Crystals that contain iron: Young's modulus and elastic constant C44

The following table gives the Young's modulus and elastic constant C44 of 13 crystals that contain iron, as calculated with PET-OMat-S in UPET 0.3.1.

```
crystal,Young's modulus (GPa),C44 (GPa)
MnFe2Ni2 (P4/mmm),207.25,126
FeCo3Ni3Ge (P4mm),203.31,116
GaFe3N (Pm-3m),272.64,105
Al2FeRuO6 (R3),229.91,85
MnFe2CoNi12 (R-3m),236.42,80
HfTiFe4 (F-43m),170.20,76
ThFe2H2 (P6/mmm),139.47,60
Fe3HgC (Pm-3m),173.84,55
AlFeBi2O6 (R3),144.03,48
FeCo2Au4 (R-3m),77.80,34
ZrFe6Ge4 (R-3m),157.35,34
Ga2FeS4 (P-42m),66.78,34
Sc2FeSe4 (spinel),43.38,15
```

Among these crystals, Sc2FeSe4 had the lowest elastic constant C44 (15 GPa) and MnFe2Ni2 the highest (126 GPa). On the whole, the Young's modulus increased with the elastic constant C44, so that crystals with a higher elastic constant C44 mostly had a higher Young's modulus. An exception to this tendency was FeCo3Ni3Ge: its elastic constant C44 was higher than that of MnFe2CoNi12 (116 GPa against 80 GPa), yet its Young's modulus was lower (203.31 GPa against 236.42 GPa). Among the crystals in the table, 3 contain nickel. Their mean elastic constant C44 was 107 GPa, while that of the others was 55 GPa. Calculations of this kind did not establish whether all of these crystals could be made, and some of them existed only on paper.